## Calculated distance to the site's neighbours and change in volume per atom of point defects in crystals that contain silver

Here we have 17 point defects in crystals that contain silver. For each one the table gives the distance to the site's neighbours and change in volume per atom. These are calculated values, from PBE runs in the unnamed plane-wave code.

| crystal | crystal structure | defect | mean distance to neighbours (Å) | change in volume (%) |
|---|---|---|---|---|
| AgI | I-4m2 | S-doped, +3% biaxial strain in the (001) plane, cell of 32 atoms | 2.4507 | -2.86 |
| In4CuAg | I422 | Ni-doped, cell of 24 atoms | 2.7828 | -2.65 |
| Ag3Sb | Pmmn | 25% Si, +1% biaxial strain in the (010) plane | 2.9625 | -1.95 |
| Mg6InAg | P4/mmm | Au-doped, cell of 32 atoms | 3.0989 | -1.48 |
| AgBiAsI | R3m | 14.3% S | 2.9356 | -1.28 |
| InAg6Sn | Pmm2 | Ge-doped, cell of 32 atoms | 3.0390 | -0.90 |
| GaAgSe2 | I-42d | S-doped, cell of 40 atoms | 2.4505 | -0.77 |
| TaAgS3 | Cmcm | 8.33% P | 2.4943 | -0.57 |
| ScAg2 | I4/mmm | 20% Hf | 2.9288 | -0.26 |
| NaSc2AgTe4 | P4/mmm | Br-doped, cell of 32 atoms | 3.1056 | -0.04 |
| Al2CuAg | P2/m | 12.5% Ge, +2.4% biaxial strain in the (001) plane | 2.8595 | 0.55 |
| InAg3 | Cu3Au type | Sn-doped, cell of 32 atoms | 3.0109 | 0.56 |
| Ni3Cu2AgSn2 | Cmmm | 12.5% Zn | 2.7117 | 0.74 |
| LaAl3Ag | I4mm | Sn-doped, cell of 45 atoms | 2.8090 | 0.86 |
| NaLiAg2O2 | C2/c | Co-doped, cell of 24 atoms | 1.9875 | 1.26 |
| In3Ag5 | P-3m1 | Pb-doped, cell of 32 atoms | 3.0759 | 1.69 |
| LiAgCl2 | C2/m | Cd-doped, cell of 32 atoms | 2.9181 | 4.55 |

Look at the distance to the site's neighbours and change in volume per atom columns side by side. No clear trend appears in this set. For Cd-doped LiAgCl2 the change in volume per atom is 4.55 %. No crystal in the table goes above that. For S-doped AgI it is -2.86 %, and none goes below.